## Exercise: formation energy, mean nearest-neighbour distance and density for crystals that contain tantalum

The table holds calculated formation energy, mean nearest-neighbour distance and density for 13 crystals that contain tantalum. The method was PBE, and the program was VASP.

```
crystal,structure,formation energy (eV/atom),mean nearest-neighbour distance (Å),density (g/cm³)
YHf2Ta,Pmm2,0.22,3.0658,11.28
TaNb2W2,I4/mmm,-0.06,2.7942,14.17
TiTa4NbC2N4,P3m1,-0.89,2.2176,11.87
Sc2TaNbAgAu,Cm,-0.09,2.9627,9.60
TaNi3,Pmmn,-0.36,2.5361,11.98
Ti3Ta2Nb2N7,R3m,-1.28,2.1593,9.09
Ta2Nb4C3,P-3m1,-0.59,2.1960,10.07
Ta2NbSiO8,P-4m2,-2.20,1.9834,7.95
TaNb3O8,Cmmm,-2.57,2.0287,6.79
Ta8Si7C,Fm-3m,-0.08,2.4299,10.42
HfTaSi2,Cmmm,-0.33,2.6385,10.33
Y3TaO7,Cmcm,-3.44,2.1037,6.29
Zr3TaN4,R-3m,-1.55,2.2595,9.01
```

YHf2Ta has the largest mean nearest-neighbour distance in the table, 3.0658 Å. The smallest mean nearest-neighbour distance belongs to Ta2NbSiO8, with 1.9834 Å. As a rule, the formation energy is higher in the crystals whose mean nearest-neighbour distance is larger. The rule is not strict. Compare HfTaSi2 and Ta8Si7C. The mean nearest-neighbour distance is larger for HfTaSi2, 2.6385 Å against 2.4299 Å. Still, the formation energy of HfTaSi2 is lower, −0.33 eV/atom against −0.08 eV/atom. A volume from PBE is usually slightly larger than the measured one. This makes the density slightly too low. These calculations do not show whether all of these crystals can be made. Some exist only on paper.